Crystals that contain calcium: refractive index and band gap

We calculate the refractive index and band gap of 11 crystals that contain calcium with PBEsol, running VASP 6.6.1, and collect the results in this table.

```
crystal             long-wavelength refractive index  band gap (eV)
BaCaTi2O6 (P4/mmm)                              2.56          1.782
Sr2CaTe3 (P-3m1)                                2.54          1.466
Ca3SbCl3 (Pm-3m)                                2.18          1.648
Ca2TaAlO6 (P4/mmm)                              2.14          1.674
Na3CaLuSe4 (P-43m)                              2.09          2.299
Sr2CaO3 (P-3m1)                                 1.97          3.195
SrCaO2 (R-3m)                                   1.97          3.242
Ca2SiO4 (I4/mmm)                                1.95          4.264
CaCrO4 (I4_1/amd)                               1.92          2.227
Ca3AsF3 (Pm-3m)                                 1.92          2.186
CaTiF6 (Fm-3m)                                  1.47          4.822
```

- A larger band gap generally goes with a lower refractive index in this table.
- Sr2CaO3 breaks the pattern relative to Ca3AsF3. Its band gap is larger (3.195 eV against 2.186 eV), while its refractive index is higher (1.97 against 1.92).
- BaCaTi2O6 has the highest refractive index in the table, at 2.56, and CaTiF6 has the lowest, at 1.47.